The table lists the mean nearest-neighbour distance, maximum atomic spin moment and density of 13 crystals that contain arsenic, calculated with r2SCAN in VASP 6.6.1. The mean atomic mass is not a result of the calculations but follows from the formula.

```
crystal	mean nearest-neighbour distance (Å)	mean atomic mass (u)	max. spin moment of an atom (μB)	density (g/cm³)
Mn4AsC2Cl (P-6m2)	2.1913	44.3	3.31	6.03
Co2As (P4/nmm)	2.2990	64.3	1.54	8.69
MnAs (NiAs type)	2.5914	64.9	3.76	6.22
GdAs (rock salt)	2.9431	116.1	6.79	7.56
SrCo2As2 (I4/mmm)	2.5031	71.1	0.74	6.52
TmNiAs (half-Heusler)	2.6067	100.8	1.68	9.21
SrVAs2 (P2_1/c)	2.5568	72.1	1.37	4.36
TbAs (rock salt)	2.9243	116.9	5.83	7.76
MnFeAs (P-62m)	2.4293	61.9	3.49	7.84
DyAs (rock salt)	2.9136	118.7	4.76	7.97
MnPtAs (P4_2/mmc)	2.6169	108.3	4.23	9.86
HoAs (rock salt)	2.8955	119.9	3.88	8.20
TmAs (rock salt)	2.8916	121.9	1.63	8.37
```

Crystals with a larger maximum atomic spin moment mostly have a larger mean nearest-neighbour distance as well. Mn4AsC2Cl and SrVAs2 go against this tendency: Mn4AsC2Cl has the larger maximum atomic spin moment (3.31 μB against 1.37 μB), yet its mean nearest-neighbour distance is smaller (2.1913 Å against 2.5568 Å).